### Density, formation energy, mean nearest-neighbour distance and minimum direct gap for a set of crystals with the half-Heusler structure that contain silicon

We calculated density, formation energy, mean nearest-neighbour distance and minimum direct gap for 8 crystals with the half-Heusler structure that contain silicon. The method was PBEsol, and the program was GPAW 26.7.0.

| crystal | density (g/cm³) | formation energy (eV/atom) | mean nearest-neighbour distance (Å) | minimum direct gap (eV) |
|---|---|---|---|---|
| KAlSi | 2.1 | 0.3525 | 2.88 | 0.303 |
| NaAlSi | 2.1 | 0.0862 | 2.71 | 1.214 |
| VCoSi | 5.9 | −0.6046 | 2.33 | 1.035 |
| VIrSi | 9.7 | −0.6149 | 2.47 | 0.864 |
| TiNiSi | 5.3 | −0.8188 | 2.39 | 1.289 |
| HfNiSi | 9.3 | −0.8450 | 2.48 | 1.114 |
| HfPtSi | 12.1 | −1.0202 | 2.62 | 2.107 |
| ZrPtSi | 9.3 | −1.0572 | 2.63 | 1.844 |

Where the minimum direct gap is larger, the formation energy is usually lower. One exception involves NaAlSi and VIrSi. Of the two, NaAlSi has the larger minimum direct gap, 1.214 eV to 0.864 eV. Its formation energy, at 0.0862 eV/atom, is higher than the −0.6149 eV/atom of VIrSi. Of all entries, HfPtSi has the largest minimum direct gap (2.107 eV). KAlSi has the smallest (0.303 eV).